**Calculated elastic constant C13 and mean nearest-neighbour distance of crystals that contain magnesium**

For 6 crystals that contain magnesium, the table reports elastic constant C13 and mean nearest-neighbour distance as obtained from calculations with PBEsol+D3. These calculations were carried out in SIESTA 5.4.2.

```
crystal  structure  C13 (GPa)  mean nearest-neighbour distance (Å)
SrMgSe2       R-3m         37                                 2.85
MgCdTe2        R3m         30                                 2.78
MgBr2    CdI2 type         11                                 2.67
MgCdSe2        R3m         39                                 2.58
MgCdS2         R3m         46                                 2.46
Mg3H4O5      P-3m1         21                                 1.35
```

The mean nearest-neighbour distance ranges from 1.35 Å for Mg3H4O5 to 2.85 Å for SrMgSe2. The mean nearest-neighbour distance and the elastic constant C13 do not appear to be related in any clear way in these data. The series MgCdS2 2.46 Å, MgCdSe2 2.58 Å, MgCdTe2 2.78 Å differs only in one element, taken from successive rows of one group. Along it, the mean nearest-neighbour distance increases at each step.